**Computed mean nearest-neighbour distance, bulk modulus and longitudinal speed of sound for crystals of two elements**

This entry collects 10 crystals of two elements. For each one I list the mean nearest-neighbour distance, bulk modulus and longitudinal speed of sound, calculated in the chgnet package at the CHGNet 0.3.0 level.

```
crystal,structure,mean nearest-neighbour distance (Å),bulk modulus (GPa),longitudinal speed of sound (km/s)
LaIn3,Cu3Au type,3.3899,45,2.61
GdIn3,Cu3Au type,3.3051,57,2.85
TlAs,zinc blende,2.7374,31,2.16
NbAs,I4_1md,2.6375,161,5.08
MoSi2,I4/mmm,2.6236,217,6.62
ThN,rock salt,2.5858,205,4.87
ZrN,rock salt,2.3074,220,6.32
ZnO,wurtzite,2.0032,122,5.50
MoO3,P4/nmm,1.8257,95,6.33
SiO2,P6_222,1.6229,131,8.61
```

LaIn3 has the largest mean nearest-neighbour distance in the table (3.3899 Å), and SiO2 has the smallest mean nearest-neighbour distance (1.6229 Å). Crystals with a larger mean nearest-neighbour distance mostly have a lower longitudinal speed of sound, though not in every case. Compare MoSi2 and ZnO. The mean nearest-neighbour distance of MoSi2 is larger (2.6236 Å against 2.0032 Å), and still its longitudinal speed of sound is higher (6.62 km/s against 5.50 km/s).